**Computed band gaps of crystals of space group I4_1md**

For 9 crystals of space group I4_1md, the band gaps were calculated with LDA (VWN), using FLEUR MaX-R8.1, and are given in the following table. Structural relaxation preceded the calculations and was carried out with r2SCAN. The mean atomic mass given in the table is not a result of the calculations but follows directly from the chemical formula.

```json
[
  {"crystal": "HfTiO4", "mean atomic mass (u)": 48.4, "band gap (eV)": 2.32},
  {"crystal": "WAs", "mean atomic mass (u)": 129.4, "band gap (eV)": 0.00},
  {"crystal": "TaN", "mean atomic mass (u)": 97.5, "band gap (eV)": 0.53},
  {"crystal": "ZrTiO4", "mean atomic mass (u)": 33.8, "band gap (eV)": 2.28},
  {"crystal": "NbAs", "mean atomic mass (u)": 83.9, "band gap (eV)": 0.00},
  {"crystal": "NbS", "mean atomic mass (u)": 62.5, "band gap (eV)": 0.00},
  {"crystal": "NbN", "mean atomic mass (u)": 53.5, "band gap (eV)": 0.26},
  {"crystal": "TaAs", "mean atomic mass (u)": 127.9, "band gap (eV)": 0.00},
  {"crystal": "TiSnO4", "mean atomic mass (u)": 38.4, "band gap (eV)": 1.58}
]
```

The mean band gap is 2.06 eV over the 3 crystals that contain oxygen and 0.13 eV over the remaining ones. Crystals with a larger band gap tend to have a lower mean atomic mass. The tendency does not hold for TaN and NbS. With a band gap of 0.53 eV, TaN exceeds NbS (0.00 eV), but the mean atomic mass of TaN, 97.5 u, is higher than that of NbS, 62.5 u.